### Computed values of lattice parameter b and lattice parameter a for crystals of space group P2/m that contain selenium

The following table holds calculated lattice parameter b and lattice parameter a for 9 crystals of space group P2/m that contain selenium. The calculations used PBE+D3(BJ) and were run in the unnamed plane-wave code. The mean atomic mass is not a result of the calculations but follows directly from the formula.

| crystal | b (Å) | mean atomic mass (u) | a (Å) |
|---|---|---|---|
| VSnSe4 | 3.53 | 80.9 | 5.7074 |
| TiSnSe4 | 3.64 | 80.4 | 5.8496 |
| NbSnSe4 | 3.62 | 87.9 | 5.8399 |
| ZrTiSe4 | 3.61 | 75.8 | 5.9298 |
| TiPtSe4 | 3.64 | 93.1 | 5.6585 |
| PdPtSe4 | 3.77 | 102.9 | 4.7636 |
| Bi4Se3S3 | 4.08 | 116.9 | 7.0459 |
| PdPtTe2Se2 | 3.88 | 119.1 | 4.9869 |
| HfSnSe4 | 3.75 | 102.2 | 6.0243 |

The mean atomic mass and the lattice parameter b mostly rise together: crystals with a higher mean atomic mass usually show a larger lattice parameter b. The tendency does not hold for NbSnSe4 and TiSnSe4. Although NbSnSe4 has a higher mean atomic mass (87.9 u, compared with 80.4 u), its lattice parameter b is smaller: 3.62 Å against 3.64 Å. Of the crystals in the table, Bi4Se3S3 has the largest lattice parameter b, 4.08 Å, and VSnSe4 the smallest lattice parameter b, 3.53 Å. Averaged over the 4 crystals that contain tin, the lattice parameter b is 3.63 Å. Over the remaining crystals it is 3.80 Å.